**Point defects in crystals that contain indium and their calculated outward shift of the neighbours, defect formation energy and maximum gap near the Fermi level**

All outward shift of the neighbours, defect formation energy and maximum gap near the Fermi level values for the 16 point defects in crystals that contain indium below were calculated in VASP at the PBEsol level.

```
crystal     crystal structure                                                                        defect  mean outward shift of neighbours (Å)  defect formation energy (eV)  max. gap near the Fermi level (eV)
ScInCdO4                  R3m                                                  Cd vacancy, cell of 27 atoms                                  0.13                           5.3                                1.47
Al3Ga2InP6                 Cm                                    Al vacancy (site 3 of 3), cell of 35 atoms                                 -0.65                           3.7                                0.46
Al2GaInP4                  Pm                                            P-on-Ga antisite, cell of 32 atoms                                  0.03                           2.4                                0.49
YScInN3                  P3m1                                            In-on-Y antisite, cell of 24 atoms                                  0.00                           3.9                                1.20
Al2GaIn3N6               P3m1                             Ga-on-Al antisite (site 2 of 2), cell of 36 atoms                                  0.05                           1.6                                0.55
Sc2AlInN4                Pmm2  In-on-Al antisite, −1.6% biaxial strain in the (001) plane, cell of 32 atoms                                  0.13                           2.8                                1.25
AlGa2In2P5                 Cm                           P vacancy (next to 2 Ga and 2 In), cell of 29 atoms                                 -0.18                           2.7                                0.96
TaInO4                   P2/c                                           Ta-on-In antisite, cell of 24 atoms                                 -0.13                          -0.6                                3.31
InSb3Te6                    –                      Te-on-Sb antisite (site 1 of 3), sheet, cell of 20 atoms                                  0.02                           0.8                                0.25
GaInO3               P6_3/mmc                                                  In vacancy, cell of 29 atoms                                  0.25                           9.1                                1.60
GaInN2                    R3m                           N vacancy (next to 3 Ga and 1 In), cell of 27 atoms                                  0.05                           2.5                                1.41
MgAlInO4                 Imma                                                  Mg vacancy, cell of 27 atoms                                  0.15                           8.5                                2.25
Sc5InN6                  Cmmm                                    Sc vacancy (site 1 of 3), cell of 23 atoms                                  0.14                           9.3                                0.75
In2O3                    R-3c                                                  In vacancy, cell of 29 atoms                                  0.20                           4.8                                0.96
AlIn4As4P                  Cm                             Al-on-In antisite (site 2 of 4), cell of 30 atoms                                 -0.14                          -0.5                                0.21
AlGaIn2N4                  Pc                                    In vacancy (site 2 of 2), cell of 31 atoms                                  0.44                           5.0                                0.54
```

The outward shift of the neighbours and the defect formation energy tend to rise together: where the outward shift of the neighbours is larger, the defect formation energy is mostly higher too. The tendency does not hold for every pair. The Ga-on-Al antisite in Al2GaIn3N6 has the larger outward shift of the neighbours (0.05 Å against -0.65 Å for the Al vacancy in Al3Ga2InP6), yet its defect formation energy of 1.6 eV is lower than that of the Al vacancy in Al3Ga2InP6, at 3.7 eV. At one end of the range stands the Sc vacancy in Sc5InN6, whose defect formation energy of 9.3 eV is the highest in the table, and at the other end the Ta-on-In antisite in TaInO4, with -0.6 eV. Only neutral defects are treated, and the energies assume that atoms are exchanged with the pure elements.